## Calculated band gap, lattice parameter a and minimum optical phonon frequency for crystals with the half-Heusler structure that contain antimony

For 11 crystals with the half-Heusler structure that contain antimony, the table gives the band gap, lattice parameter a and minimum optical phonon frequency as calculated with r2SCAN in VASP.

| crystal | band gap (eV) | a (Å) | min. optical phonon at Γ (cm⁻¹) |
|---|---|---|---|
| NbCoSb | 0.0 | 5.94 | 194.14 |
| TiCoSb | 1.2 | 5.85 | 237.03 |
| MgAuSb | 0.0 | 6.47 | 119.54 |
| YPtSb | 0.4 | 6.59 | 125.12 |
| ZrIrSb | 1.7 | 6.33 | 170.04 |
| InNiSb | 0.0 | 6.22 | 140.20 |
| MgAgSb | 0.0 | 6.51 | 133.60 |
| MgCuSb | 0.0 | 6.19 | 165.88 |
| ScPtSb | 0.8 | 6.36 | 153.63 |
| LuNiSb | 0.3 | 6.23 | 161.69 |
| CuPtSb | 0.0 | 6.09 | 134.24 |

Crystals with a higher minimum optical phonon frequency mostly have a smaller lattice parameter a. The tendency fails for ZrIrSb against CuPtSb: the minimum optical phonon frequency of ZrIrSb is higher (170.04 cm⁻¹ versus 134.24 cm⁻¹), and still its lattice parameter a is larger (6.33 Å versus 6.09 Å). Of all entries, YPtSb shows the largest lattice parameter a (6.59 Å), while TiCoSb shows the smallest lattice parameter a (5.85 Å).